Shear modulus, mean nearest-neighbour distance and formation energy of crystals of three elements from calculation

We calculated the shear modulus, mean nearest-neighbour distance and formation energy of 15 crystals of three elements using PET-OMat-S as implemented in UPET 0.3.1, and the results are collected in the following table.

```
crystal    structure  shear modulus (GPa)  mean nearest-neighbour distance (Å)  formation energy (eV/atom)
Sr3Nb2S7        C2/m                26.31                                 2.60                      −1.436
YAlPt          P-62m                34.46                                 2.78                      −1.138
TaNbP2          Pmm2               123.37                                 2.54                      −0.956
Zr2VC3          Immm               153.60                                 2.23                      −0.645
TaMnSi         P-62m               118.47                                 2.46                      −0.582
TaNb3P4         Cmmm                75.05                                 2.54                      −0.547
Al5As3P2       I-4m2                41.94                                 2.43                      −0.533
FeRuSi4         Pmma                92.23                                 2.36                      −0.375
AuPd2Sn       P4/mmm                29.44                                 2.88                      −0.374
LiCdSb        P6_3mc                14.44                                 2.89                      −0.335
TaNb2Ge6        C222                92.56                                 2.68                      −0.306
Ga2Ni9Ge       P-3m1                78.46                                 2.52                      −0.285
In4As3P        I-42m                27.56                                 2.63                      −0.230
Ag2SeS          R-3m                19.17                                 2.68                       0.036
Mn3FeCo12     P4/mmm               148.18                                 2.43                       0.041
```

Of all entries, Mn3FeCo12 shows the highest formation energy, 0.041 eV/atom, and Sr3Nb2S7 the lowest, −1.436 eV/atom. In this set of crystals, knowing the shear modulus gives little indication of the formation energy.